The following table gathers 6 films that contain phosphorus. For each of them, the ionisation energy, electron affinity and band gap were obtained by calculation with PBE in CP2K 2026.2. The structures used here are not relaxed with the present method but had been relaxed earlier with PBEsol.

```
crystal          crystal structure    film  ionisation energy (eV)  electron affinity (eV)  band gap (eV)
K4HgP2(11-20)                 R-3m   8.4 Å                    2.77                     2.4          0.352
GaIn4As4P(010)                Imm2   8.4 Å                    4.77                     4.0          0.814
BP(10-10)                 wurtzite  11.0 Å                    4.99                     4.4          0.554
InP(110)               zinc blende  16.6 Å                    5.28                     4.2          1.053
AlGa3As2P2(010)                 Cm   7.9 Å                    5.30                     4.2          1.151
Ag3PS4(100)                 Pmn2_1  11.3 Å                    5.62                     3.8          1.808
```

Crystals with a larger band gap tend to have a higher ionisation energy as well, though the rule is not without exceptions. Exceptions exist, and GaIn4As4P(010) and BP(10-10) provide one. Although GaIn4As4P(010) has the larger band gap of the two, 0.814 eV against 0.554 eV, its ionisation energy of 4.77 eV is lower than that of BP(10-10), 4.99 eV. Of all the crystals in the table, Ag3PS4(100) has the largest band gap, 1.808 eV, and K4HgP2(11-20) the smallest, 0.352 eV.